Calculated formation energy, mean nearest-neighbour distance and band gap of crystals of space group P2_1/c

We calculated the formation energy, mean nearest-neighbour distance and band gap of 10 crystals of space group P2_1/c with PBE in SIESTA 5.4.2. The table collects the results. Unlike the other columns, the mean atomic mass follows directly from the formula. Band gaps from PBE typically fall below measured values.

```
crystal    formation energy (eV/atom)  mean atomic mass (u)  mean nearest-neighbour distance (Å)  band gap (eV)
CdSb4                           0.061                   120                                 2.90           0.00
ZnSb4                           0.109                   110                                 2.82           0.00
K2GeBr6                        -1.414                    70                                 2.73           0.80
ZrHfSe4                        -1.248                    98                                 2.65           0.00
BaSnO2                         -2.075                    72                                 2.29           1.75
Sr2ZrHfO6                      -3.451                    54                                 2.19           3.73
TiMoN                          -0.961                    53                                 2.05           0.00
LiScN2Cl2                      -1.260                    25                                 1.95           0.00
TiO2                           -3.090                    27                                 1.92           2.30
CaMgO4                         -1.850                    21                                 1.75           3.27
```

Averaged over the 4 crystals that contain oxygen, the band gap is 2.76 eV. The remaining crystals average 0.13 eV. Crystals with a higher formation energy tend to have a smaller band gap. One exception is CaMgO4, whose formation energy (-1.850 eV/atom) is higher than that of BaSnO2 (-2.075 eV/atom) while its band gap (3.27 eV) is larger than that of BaSnO2 (1.75 eV).